Table of ionisation energy, electron affinity and minimum direct gap for films that contain zinc

Listed here are 10 films that contain zinc with their ionisation energy, electron affinity and minimum direct gap, as calculated with HSE06@PBE in GPAW 26.7.0. The structures used here had been relaxed beforehand with PBEsol, not with the method of the calculations themselves.

| crystal | crystal structure | film | ionisation energy (eV) | electron affinity (eV) | minimum direct gap (eV) |
|---|---|---|---|---|---|
| ZnTe(10-10) | P6_422 | 13.5 Å | 5.3 | 3.83 | 1.47 |
| MgZn2Te2Se(010) | Imm2 | 8.6 Å | 5.9 | 3.53 | 2.34 |
| ZnCdTe2(11-20) | – | 9 Å, Te at the surface | 5.7 | 3.33 | 2.36 |
| Zn3SeS2(100) | Imm2 | 9.6 Å | 6.7 | 3.30 | 3.36 |
| Zn3CdO4(11-20) | P3m1 | 4.9 Å | 7.3 | 4.39 | 2.88 |
| MgZnSe2(11-20) | P3m1 | 10.2 Å | 6.6 | 3.34 | 3.27 |
| ZnCdSe2(11-20) | P3m1 | 8.3 Å | 6.4 | 3.78 | 2.66 |
| ZnCl2(100) | Pna2_1 | 9.6 Å | 8.2 | 3.43 | 4.76 |
| ZnCd3Se4(010) | Cm | 6.3 Å | 6.4 | 3.73 | 2.69 |
| MgZn2Te3(11-20) | P3m1 | 6.5 Å | 5.8 | 3.38 | 2.79 |

Where one crystal has a higher ionisation energy than another, its minimum direct gap is usually larger too. The minimum direct gap of ZnCdSe2(11-20) is smaller than that of MgZn2Te3(11-20) (2.66 eV against 2.79 eV), even though ZnCdSe2(11-20) has the higher ionisation energy (6.4 eV against 5.8 eV). The 4 crystals that contain tellurium have a mean minimum direct gap of 2.24 eV. The others average 3.27 eV.